### Calculated mean nearest-neighbour distance, Young's modulus, maximum zone-centre phonon frequency without LO shift and bulk modulus of crystals that contain ruthenium

The mean nearest-neighbour distance, Young's modulus, maximum zone-centre phonon frequency without LO shift and bulk modulus given here for 16 crystals that contain ruthenium were calculated, with MACE-MPA-0 as the method and MACE 0.3.16 as the code.

| crystal | mean nearest-neighbour distance (Å) | Young's modulus (GPa) | max. phonon at Γ, no LO shift (cm⁻¹) | bulk modulus (GPa) |
|---|---|---|---|---|
| PtRu3 (Cu3Au type) | 2.719 | 473 | 152.1 | 322.1 |
| FeNiRu2 (C2/m) | 2.592 | 282 | 202.4 | 215.1 |
| NiRu3 (Cmc2_1) | 2.617 | 379 | 216.0 | 302.8 |
| TiTaRu2 (Heusler) | 2.701 | 161 | 227.7 | 220.2 |
| TaNbRuW (F-43m) | 2.770 | 301 | 229.4 | 327.4 |
| Ta2Co3PtRu2 (C2/m) | 2.670 | 314 | 239.3 | 263.3 |
| NbCo3Ru2 (P3m1) | 2.536 | 196 | 253.2 | 204.4 |
| HfRuN (P3m1) | 2.155 | 129 | 283.4 | 142.8 |
| La2Al8Ru (P4/mmm) | 2.865 | 142 | 348.0 | 79.9 |
| Al4CuRu (I422) | 2.554 | 130 | 357.1 | 106.6 |
| Co5Ru3Si8 (Cm) | 2.336 | 240 | 390.9 | 180.6 |
| Al2Ru (I4/mmm) | 2.592 | 280 | 418.9 | 174.9 |
| Ta2RuCN2 (Cm) | 2.024 | 180 | 462.8 | 195.8 |
| KLaRu2O6 (Amm2) | 2.126 | 162 | 580.4 | 143.0 |
| ZrRuMo4N6 (P3m1) | 2.178 | 359 | 587.4 | 312.7 |
| Ba2HfRuO6 (P4/mmm) | 2.220 | 212 | 645.3 | 164.0 |

- The maximum zone-centre phonon frequency without LO shift ranges from 152.1 cm⁻¹ for PtRu3 to 645.3 cm⁻¹ for Ba2HfRuO6.
- As a rule, the mean nearest-neighbour distance tends to be smaller where the maximum zone-centre phonon frequency without LO shift is higher.
- An example that does not fit is La2Al8Ru, whose maximum zone-centre phonon frequency without LO shift (348.0 cm⁻¹) is higher than that of FeNiRu2 (202.4 cm⁻¹), although its mean nearest-neighbour distance (2.865 Å) is larger than that of FeNiRu2 (2.592 Å).